### The density and mean nearest-neighbour distance of crystals that contain lead

The following table contains the density and mean nearest-neighbour distance of 11 crystals that contain lead. These values were obtained by calculation with PET-MAD-S 1.6+D3(BJ), run in UPET 0.3.1.

```
crystal	structure	density (g/cm³)	mean nearest-neighbour distance (Å)
ZnPbSe2	P3m1	6.070	2.5755
CaHfTiPbO6	I-4	7.632	2.0831
PbF4	I4/mmm	6.404	2.0423
Zn2GePbAs4	C2	6.115	2.4659
BaSr2Hf4PbO12	I4/mmm	8.446	2.2209
HgPbS2	P3m1	6.452	2.6235
ZnPbTe2	P-4m2	6.000	2.7854
ZnSiPbSe4	I-4	5.135	2.4082
CaPb3I8	P-3m1	5.533	3.1784
Ca3PbI8	P-3m1	4.583	3.1406
CsPbI3	cubic perovskite	4.788	3.4107
```

No crystal in the table exceeded BaSr2Hf4PbO12 in density (8.446 g/cm³), and none fell below Ca3PbI8 (4.583 g/cm³). On the whole, where the density was higher, the mean nearest-neighbour distance was smaller. Compared with ZnSiPbSe4, HgPbS2 had a higher density, 6.452 g/cm³ against 5.135 g/cm³, and yet a larger mean nearest-neighbour distance, 2.6235 Å against 2.4082 Å, contrary to the tendency. BaSr2Hf4PbO12 and PbF4 formed another exception. Even though BaSr2Hf4PbO12 showed a higher density than PbF4 (8.446 g/cm³ and 6.404 g/cm³), the mean nearest-neighbour distance calculated for BaSr2Hf4PbO12, 2.2209 Å, was larger than the 2.0423 Å calculated for PbF4. Averaged over the 3 crystals that contain iodine, the density was 4.968 g/cm³, and over the remaining ones 6.532 g/cm³. With almost the same density (6.404 g/cm³ against 6.452 g/cm³), PbF4 and HgPbS2 still differed markedly in mean nearest-neighbour distance (2.0423 Å against 2.6235 Å).

Calculations of this type could not tell whether each of the crystals was possible to make, and a number of them existed only on paper.